**Calculated Poisson's ratio, transverse speed of sound and longitudinal speed of sound of crystals of space group P4/mmm**

Using VASP 6.6.1, the Poisson's ratio, transverse speed of sound and longitudinal speed of sound of 6 crystals of space group P4/mmm were calculated with SG4. The results are tabulated below.

\begin{tabular}{lrrr}
\hline
crystal & Poisson's ratio & transverse speed of sound (km/s) & longitudinal speed of sound (km/s) \\
\hline
Sc2GaCu & 0.281 & 2.99 & 5.42 \\
Al2CoRu & 0.254 & 4.07 & 7.09 \\
Sc2AlGa & 0.292 & 3.06 & 5.66 \\
Al2RhRu & 0.263 & 3.88 & 6.83 \\
Sc2ZnGa & 0.259 & 3.08 & 5.40 \\
Sc2GaAg & 0.307 & 2.60 & 4.93 \\
\hline
\end{tabular}

Sc2GaAg shows the highest Poisson's ratio of the table and Al2CoRu the lowest. In general, the Poisson's ratio is lower where the transverse speed of sound is higher. Not all crystals follow this pattern. For Sc2AlGa, the transverse speed of sound is 3.06 km/s and thus higher than the 2.99 km/s of Sc2GaCu, while the Poisson's ratio of Sc2AlGa (0.292) is higher than that of Sc2GaCu (0.281).